A comparison of degree of spin polarisation near the Fermi level and lattice parameter a among crystals of space group P4mm that contain nitrogen

This section collects the degree of spin polarisation near the Fermi level and lattice parameter a of 10 crystals of space group P4mm that contain nitrogen. Every value was obtained from PBE calculations carried out in VASP.

| crystal | degree of spin polarisation (%) | a (Å) |
|---|---|---|
| Ta3Ru3N4 | 7 | 2.9898 |
| HfNbCr2N2 | 3 | 3.0676 |
| Hf2CrMoN4 | 5 | 3.1183 |
| Hf2VMoN4 | 15 | 3.1307 |
| Zr2TiVN4 | 28 | 3.1454 |
| Zr2VMoN4 | 16 | 3.1498 |
| Zr2HfVN4 | 32 | 3.1917 |
| Zr2HfCrN4 | 14 | 3.2013 |
| Hf3CrC2N2 | 20 | 3.2184 |
| Mn2Ni3Pd3N2 | 42 | 4.0011 |

At 42 %, the degree of spin polarisation near the Fermi level of Mn2Ni3Pd3N2 is highest among these crystals, and at 3 %, that of HfNbCr2N2 is lowest. In these crystals, a higher degree of spin polarisation near the Fermi level generally goes along with a larger lattice parameter a.

A counterexample is provided by Zr2TiVN4, whose degree of spin polarisation near the Fermi level of 28 % is higher than the 14 % of Zr2HfCrN4, while its lattice parameter a of 3.1454 Å is smaller than that of Zr2HfCrN4, which is 3.2013 Å. A further exception is found in Zr2HfVN4 and Hf3CrC2N2. With 32 %, Zr2HfVN4 has a higher degree of spin polarisation near the Fermi level than Hf3CrC2N2, which has 20 %, but the lattice parameter a of Zr2HfVN4, 3.1917 Å, is smaller than the 3.2184 Å of Hf3CrC2N2. For the 4 crystals that contain chromium, the degree of spin polarisation near the Fermi level averages 10 %. The remaining entries average 23 %.